## Films with (11-20) faces compared by electron affinity, ionisation energy and minimum direct gap

None of the values below were measured. The electron affinity, ionisation energy and minimum direct gap of these 9 films with (11-20) faces were calculated with PBEsol in GPAW 26.7.0.

```
crystal           crystal structure             film  electron affinity (eV)  ionisation energy (eV)  minimum direct gap (eV)
Ge2Sn(11-20)                   P3m1  6.3 Å, H-capped                   3.634                   4.595                      1.3
ZnS(11-20)                   P6_3mc            5.7 Å                   3.481                   6.169                      2.7
AgHF2(11-20)                   R-3m            7.4 Å                   4.180                   6.012                      1.8
SiGe(11-20)                    P3m1  5.9 Å, H-capped                   3.267                   4.686                      1.4
KBiS2(11-20)                   R-3m            8.2 Å                   2.448                   4.450                      2.0
In2SbAs(11-20)                 P3m1            4.4 Å                   3.656                   5.155                      1.5
SrZnCdAs2(11-20)               P3m1            6.5 Å                   3.555                   3.946                      0.4
Cs2SnF6(11-20)                P-3m1            9.4 Å                   2.826                   8.046                      5.2
MgZnO2(11-20)                   R3m            8.1 Å                   3.625                   5.553                      2.0
```

Cs2SnF6(11-20) tops the list for minimum direct gap with 5.2 eV, while SrZnCdAs2(11-20) comes last with 0.4 eV. As a rule, minimum direct gap and ionisation energy rise together in this table. Not every pair fits. With a minimum direct gap of 2.0 eV, KBiS2(11-20) is ahead of In2SbAs(11-20) at 1.5 eV, but its ionisation energy of 4.450 eV is lower than the 5.155 eV of In2SbAs(11-20).